Mean nearest-neighbour distance and band gap in crystals that contain scandium

The mean nearest-neighbour distance and band gap shown here were calculated for 13 crystals that contain scandium with CP2K 2026.2 at the LDA level.

| crystal | structure | mean nearest-neighbour distance (Å) | band gap (eV) |
|---|---|---|---|
| ScSe | NiAs type | 2.6889 | 0.00 |
| Sc3BBi | Pm-3m | 2.4761 | 0.00 |
| ScNi6Te2C2 | Pm | 2.0070 | 0.00 |
| Sc4CCl4O | P2/m | 2.3481 | 0.00 |
| ScCuSn2O6 | Amm2 | 1.9729 | 0.17 |
| Sc2AlGaN4 | R3m | 2.1216 | 0.60 |
| Sc3AlN4 | Imm2 | 2.0276 | 0.71 |
| Sc2AlGaN4 | Cm | 2.0884 | 0.87 |
| Sc2Al2GaAs5 | Imm2 | 2.4696 | 1.00 |
| ScAlBi2O6 | P-6m2 | 2.0300 | 1.02 |
| YScIn2N4 | Cm | 2.2650 | 1.28 |
| Sc2Al6Ga3InP12 | P1 | 2.3620 | 1.51 |
| ScAlGaInN4 | Cm | 2.1093 | 1.80 |

Compared crystal by crystal, mean nearest-neighbour distance and band gap follow no recognizable pattern. Splitting the table by whether the crystals contain indium gives a mean band gap of 1.53 eV for those 3 and 0.44 eV for the others.